The table that follows reports the transverse speed of sound, Poisson's ratio and effective hole mass of 10 crystals that contain aluminium, each calculated with LDA in CP2K 2026.2.

| crystal | structure | transverse speed of sound (km/s) | Poisson's ratio | hole mass (mₑ) |
|---|---|---|---|---|
| AlInCdO4 | R3m | 2.40 | 0.40 | 2.4 |
| Al2GaInSb4 | Cm | 2.42 | 0.26 | 0.1 |
| AlIn4AsP4 | Imm2 | 2.73 | 0.29 | 0.1 |
| AlGaIn2S6 | R3 | 2.74 | 0.34 | 0.6 |
| AlGaSbAs | R3m | 2.80 | 0.25 | 0.1 |
| Al2Ga2SbAs3 | Cmm2 | 2.93 | 0.25 | 0.1 |
| Al2InAsP2 | I-4m2 | 3.30 | 0.27 | 0.2 |
| Al2GaInS6 | R3 | 3.36 | 0.30 | 0.6 |
| InAlN2 | P3m1 | 3.78 | 0.30 | 0.4 |
| Al3BAs2P2 | Pmm2 | 4.00 | 0.26 | 0.3 |

There is a broad tendency for the effective hole mass to be larger in crystals whose Poisson's ratio is higher. An exception is AlIn4AsP4: its Poisson's ratio is higher than that of Al3BAs2P2 (0.29 against 0.26), yet its effective hole mass is smaller (0.1 mₑ against 0.3 mₑ). The mean effective hole mass is 0.2 mₑ among the 5 crystals that contain arsenic and 0.8 mₑ among the rest.